The table below lists the lattice parameter b, volume per atom, formation energy and lattice parameter c of 6 crystals of space group Ibam that contain antimony, all calculated with PBE in VASP 6.6.1. As a rule, PBE slightly overestimates volumes, so the densities it gives are slightly too low.

| crystal | b (Å) | volume per atom (Å³) | formation energy (eV/atom) | c (Å) |
|---|---|---|---|---|
| Ba2ZnSb2 | 14.309 | 36.78 | -0.871 | 7.06 |
| Nd2Co3Sb4 | 12.128 | 21.56 | -0.540 | 6.03 |
| Ni2Pd3Sb2 | 11.961 | 15.92 | -0.301 | 5.56 |
| Co2Pd3Sb2 | 11.920 | 15.78 | -0.180 | 5.66 |
| Na3NiSb2 | 11.802 | 27.66 | -0.268 | 6.25 |
| NiPt2Sb2 | 11.122 | 18.15 | -0.334 | 5.17 |

The lattice parameter c ranges from 5.17 Å for NiPt2Sb2 to 7.06 Å for Ba2ZnSb2. In general, the lattice parameter c is larger where the volume per atom is larger, with some exceptions. The comparison of NiPt2Sb2 with Co2Pd3Sb2 runs against this pattern. Although NiPt2Sb2 has a larger volume per atom (18.15 Å³ versus 15.78 Å³), its lattice parameter c of 5.17 Å is smaller than that of Co2Pd3Sb2 (5.66 Å). Of the crystals listed, 3 contain nickel. Their mean lattice parameter c is 5.66 Å, while the mean for all others is 6.25 Å.